# Computed band gaps for a set of crystals that contain strontium

The table lists the band gaps of 19 crystals that contain strontium, which I calculated with B3LYP in VASP 6.6.1. The crystal structures had been relaxed with PBE before these calculations. The mean atomic mass is not a calculated result but follows from the formula. These calculations do not show whether all of these crystals can be made, and some of them exist only on paper.

\begin{tabular}{lrr}
\hline
crystal & mean atomic mass (u) & band gap (eV) \\
\hline
BaSrAu4O8 (I-4) & 81.5 & 3.30 \\
BaSrHf2O6 (Cmmm) & 67.8 & 5.47 \\
SrSn2PbO6 (P4/mmm) & 62.8 & 2.89 \\
Sr2SnPbO6 (I4/m) & 59.7 & 2.12 \\
Sr2HfSnO6 (I4/m) & 56.8 & 5.90 \\
SrCeO3 (P3m1) & 55.1 & 3.70 \\
BaSrHfTiO6 (Pmmm) & 54.7 & 4.09 \\
SrZrTiPbO6 (Pm) & 53.0 & 4.51 \\
BaSrZr2O6 (P4/mmm) & 50.3 & 5.08 \\
NaSr3SbO6 (R-3c) & 45.8 & 4.88 \\
SrZrO3 (cubic perovskite) & 45.4 & 5.20 \\
BaSrTi2O6 (Imm2) & 41.7 & 3.94 \\
BaSrTi2O6 (P4mm) & 41.7 & 3.53 \\
SrTiO3 (I4/mcm) & 36.7 & 3.58 \\
SrTiO3 (R3m) & 36.7 & 3.81 \\
SrTiO3 (Amm2) & 36.7 & 3.78 \\
SrTiO3 (P6\_3/mmc) & 36.7 & 3.54 \\
SrZrAl2O6 (R32) & 32.9 & 5.38 \\
KSrCO3F (P-6m2) & 29.4 & 6.06 \\
\hline
\end{tabular}

I find no clear link between the mean atomic mass and the band gap in this set. The largest band gap I found is that of KSrCO3F (6.06 eV). The smallest band gap is that of Sr2SnPbO6 (2.12 eV). Split by whether they contain lead, the crystals give mean band gaps of 3.17 eV (the 3 that do) and 4.45 eV (the rest).